A table of defect formation energy and density of states near the Fermi level for point defects in crystals that contain aluminium

The values in the following table, the defect formation energy and density of states near the Fermi level of 6 point defects in crystals that contain aluminium, were obtained from PBEsol calculations in ABINIT 10.8.3.

\begin{tabular}{lrrrr}
\hline
crystal & crystal structure & defect & defect formation energy (eV) & DOS within 0.4 eV of the Fermi level (states/eV per atom) \\
\hline
TiAl & WC type & Al vacancy, cell of 35 atoms & 2.489 & 1.096 \\
YAl2 & cubic Laves & Y-on-Al antisite, cell of 24 atoms & 3.501 & 0.569 \\
Al5Co2 & P6\_3/mmc & Al vacancy (next to 6 Al and 6 Co), cell of 27 atoms & 2.442 & 0.432 \\
ScAl3 & Cu3Au type & Sc vacancy, cell of 31 atoms & 2.556 & 0.349 \\
AlAgTe2 & R-3m & Te-on-Ag antisite, cell of 28 atoms & 0.625 & 0.322 \\
LiAl & R-3m & Li-on-Al antisite, +2\% biaxial strain in the (111) plane, cell of 32 atoms & -0.458 & 0.176 \\
\hline
\end{tabular}

Among these crystals, the Li-on-Al antisite in LiAl has the lowest density of states near the Fermi level, 0.176 states/eV per atom, and the Al vacancy in TiAl the highest, 1.096 states/eV per atom. The defect formation energy and the density of states near the Fermi level largely go together: a higher defect formation energy usually comes with a higher density of states near the Fermi level. Not every pair fits, however. Compared with the Al vacancy in TiAl, the Y-on-Al antisite in YAl2 has the higher defect formation energy, 3.501 eV against 2.489 eV, and still its density of states near the Fermi level of 0.569 states/eV per atom is lower than the 1.096 states/eV per atom of the Al vacancy in TiAl. The Al vacancy in TiAl and the Al vacancy in Al5Co2 have nearly the same defect formation energy, 2.489 eV and 2.442 eV, but clearly different densities of states near the Fermi level, 1.096 states/eV per atom and 0.432 states/eV per atom. The defects are neutral, and their energies refer to atoms exchanged with the pure elements.